For 7 crystals that contain oxygen I calculated effective electron mass and band gap with WC. The runs were done in FLEUR, and the results are in the table. The structures had been relaxed with PBEsol beforehand. The average atomic mass column is taken from the chemical formula, not computed.

```
crystal            electron mass (mₑ)  mean atomic mass (u)  band gap (eV)
CaTa2O6 (P-31m)                 1.321                  55.3            4.2
LaYO3 (P3m1)                    0.985                  55.2            4.0
TiSiO4 (Cmmm)                   0.824                  23.3            1.1
Sc2GaInO6 (P-3m1)               0.286                  37.0            2.1
AlInO3 (R3m)                    0.262                  38.0            2.2
MgCdSn2O6 (R3)                  0.225                  47.0            1.7
MgZn5O6 (Cm)                    0.182                  37.3            1.1
```

Sorting by band gap roughly sorts by mean atomic mass as well, with a larger band gap usually meaning a higher mean atomic mass. Compare Sc2GaInO6 with MgCdSn2O6: band gap 2.1 eV against 1.7 eV, so Sc2GaInO6 has the larger band gap. Its mean atomic mass, 37.0 u, is still lower than the 47.0 u of MgCdSn2O6.